Calculations with SevenNet-l3i5 in SevenNet 0.13.0 gave the maximum shift of a host atom and outward shift of the neighbours of 13 lanthanum vacancies, which are listed here.

| crystal | crystal structure | defect | max. shift of a host atom (Å) | mean outward shift of neighbours (Å) |
|---|---|---|---|---|
| La2O3 | P-3m1 | La vacancy, cell of 29 atoms | 1.062 | 0.39 |
| La2CuO4 | Cmce | La vacancy, cell of 27 atoms | 0.626 | 0.27 |
| La2LuYO6 | Pm | La vacancy (site 1 of 2), cell of 29 atoms | 0.823 | 0.27 |
| LaTaO4 | C2/c | La vacancy, cell of 23 atoms | 0.744 | 0.24 |
| La3Al2GaO9 | P-3m1 | La vacancy (site 1 of 2), cell of 44 atoms | 0.247 | 0.14 |
| LaBr3 | P6_3/m | La vacancy, cell of 23 atoms | 0.211 | 0.12 |
| LaTeCl | Pnma | La vacancy, cell of 23 atoms | 0.342 | 0.12 |
| LaAlO3 | R-3c | La vacancy, cell of 39 atoms | 0.175 | 0.10 |
| La4InGe4Sn | P4/m | La vacancy, cell of 29 atoms | 0.068 | 0.03 |
| LaRhSi3 | I4mm | La vacancy, cell of 24 atoms | 0.092 | −0.01 |
| LaGa3Pd2 | P6/mmm | La vacancy, cell of 35 atoms | 0.076 | −0.03 |
| LaGa6Pd | P4/mmm | La vacancy, cell of 31 atoms | 0.153 | −0.04 |
| LaYCu2Sb4 | P4mm | La vacancy, cell of 31 atoms | 0.220 | −0.07 |

The La vacancy in La2O3 shows the largest maximum shift of a host atom, 1.062 Å, while the La vacancy in La4InGe4Sn shows the smallest maximum shift of a host atom, 0.068 Å. The maximum shift of a host atom is mostly larger where the outward shift of the neighbours is larger, though not in every case. The tendency does not hold for the La vacancy in La4InGe4Sn and the La vacancy in LaYCu2Sb4. The outward shift of the neighbours of the La vacancy in La4InGe4Sn is larger, 0.03 Å against −0.07 Å, but its maximum shift of a host atom, 0.068 Å, is smaller than that of the La vacancy in LaYCu2Sb4, 0.220 Å. Crystals that contain oxygen, 6 in number, average a maximum shift of a host atom of 0.613 Å. The rest average 0.166 Å.